# A table of density of states near the Fermi level and distance to the site's neighbours for point defects in crystals that contain sulfur

For this table we took 9 point defects in crystals that contain sulfur and ran PBE calculations in the unnamed plane-wave code to get their density of states near the Fermi level and distance to the site's neighbours.

| crystal | crystal structure | defect | DOS within 0.4 eV of the Fermi level (states/eV per atom) | mean distance to neighbours (Å) |
|---|---|---|---|---|
| La4Se3S | Pm-3m | Cl-doped, cell of 32 atoms | 0.64 | 3.1874 |
| Cu3Se2S | Cmcm | Cl-doped, cell of 36 atoms | 0.45 | 2.5479 |
| TaNbW2S8 | – | Cl-doped, sheet, cell of 36 atoms | 0.38 | 2.5289 |
| Hf2Te3S3 | – | 16.7% Se, sheet | 0.19 | 2.7721 |
| GaCuS2 | Cm | P-doped, −1% biaxial strain in the (10-10) plane, cell of 32 atoms | 0.19 | 2.2315 |
| TaSn2Se3S3 | – | As-doped, sheet, cell of 27 atoms | 0.19 | 2.6433 |
| TaAgS3 | Cmcm | 8.33% P | 0.18 | 2.4943 |
| In2Te2S | Cm | Si-doped, cell of 30 atoms | 0.17 | 2.4728 |
| CuAsS | Pnma | Li-doped, cell of 24 atoms | 0.09 | 2.4463 |

Cl-doped La4Se3S stood out with the largest distance to the site's neighbours of the set, 3.1874 Å, and P-doped GaCuS2 with the smallest distance to the site's neighbours, 2.2315 Å. There was a rough trend: a higher density of states near the Fermi level tended to come with a larger distance to the site's neighbours. One exception was Cl-doped Cu3Se2S against Hf2Te3S3 with 16.7% Se. Cl-doped Cu3Se2S had the higher density of states near the Fermi level (0.45 states/eV per atom against 0.19 states/eV per atom), yet its distance to the site's neighbours was smaller, 2.5479 Å against 2.7721 Å. Another case like that was Cl-doped TaNbW2S8 versus As-doped TaSn2Se3S3. The density of states near the Fermi level of Cl-doped TaNbW2S8 came out at 0.38 states/eV per atom and that of As-doped TaSn2Se3S3 at 0.19 states/eV per atom, so Cl-doped TaNbW2S8 was ahead there, but the distance to the site's neighbours of Cl-doped TaNbW2S8 was smaller at 2.5289 Å, compared with 2.6433 Å for As-doped TaSn2Se3S3. Averaged over the 3 crystals that contain selenium, the distance to the site's neighbours came to 2.7929 Å, and over the rest to 2.4910 Å.